# Table of electron affinity and ionisation energy for films with (010) faces

Calculations with HSE03 in VASP yield the electron affinity and ionisation energy for 15 films with (010) faces. These values make up the table. Before these calculations, the structures were relaxed with PBEsol.

| crystal | crystal structure | film | electron affinity (eV) | ionisation energy (eV) |
|---|---|---|---|---|
| GeSnO4(010) | P2_1/c | 7.0 Å | 6.002 | 9.1 |
| Al5As3P2(010) | Cm | 5.9 Å | 5.043 | 5.8 |
| Ta2O5(010) | – | 13 Å, O at the surface | 4.490 | 6.5 |
| Ge2TeS(010) | Cm | 6.0 Å | 4.105 | 5.0 |
| Ge2SnTe2Se(010) | Cm | 8.4 Å | 4.098 | 4.7 |
| SnS(010) | Pnma | 8.0 Å | 3.920 | 5.4 |
| Al4Sb3As(010) | Cm | 4.3 Å | 3.635 | 5.6 |
| In3SbAsP(010) | Imm2 | 4.4 Å | 3.534 | 5.1 |
| Al3InN4(010) | Cm | 8.0 Å | 3.500 | 6.0 |
| HfTiO4(010) | P2_1/m | 7.7 Å | 3.125 | 8.4 |
| YSc2N3(010) | Immm | 9.3 Å | 2.838 | 3.7 |
| ScAlN2(010) | C2/m | 7.6 Å | 2.697 | 4.2 |
| AlH3(010) | Pnnm | 3.7 Å | 2.664 | 6.8 |
| YScInN3(010) | Imm2 | 9.4 Å | 2.149 | 4.3 |
| Na2SO4(010) | Fddd | 4.9 Å | 1.691 | 7.5 |

The ionisation energy ranges from 3.7 eV for YSc2N3(010) to 9.1 eV for GeSnO4(010). The electron affinity and the ionisation energy show no clear relation in this table.

For the 4 crystals that contain oxygen, the mean ionisation energy is 7.9 eV. It is 5.1 eV for all other crystals. With an electron affinity of 2.697 eV, ScAlN2(010) is close to AlH3(010) at 2.664 eV. Its ionisation energy of 4.2 eV, however, lies well apart from the 6.8 eV of AlH3(010).